The volume per atom and elastic constant C12 of crystals with the half-Heusler structure

We calculate the volume per atom and elastic constant C12 of 10 crystals with the half-Heusler structure with PBEsol in VASP 6.6.1, and the following table reports the results.

| crystal | volume per atom (Å³) | C12 (GPa) |
|---|---|---|
| TiNiSb | 16.877 | 96.30 |
| ScPdP | 17.353 | 114.18 |
| ScAgSn | 22.100 | 68.90 |
| ScNiBi | 19.542 | 57.23 |
| VNiAs | 14.178 | 135.14 |
| BaSrSn | 44.611 | 13.03 |
| YNiBi | 21.741 | 43.22 |
| NbInPt | 19.831 | 129.64 |
| KAlSi | 24.658 | 10.38 |
| YAuSn | 24.359 | 64.51 |

On the whole, the volume per atom falls as the elastic constant C12 rises, although the trend admits exceptions. One exception concerns ScAgSn and ScNiBi: ScAgSn has the higher elastic constant C12, 68.90 GPa compared with 57.23 GPa, but its volume per atom, 22.100 Å³, is larger than the 19.542 Å³ of ScNiBi. The tendency fails again for NbInPt and TiNiSb. NbInPt has the higher elastic constant C12, 129.64 GPa against 96.30 GPa, while its volume per atom of 19.831 Å³ remains larger than the 16.877 Å³ we find for TiNiSb. The volume per atom spans a range from 14.178 Å³ for VNiAs to 44.611 Å³ for BaSrSn.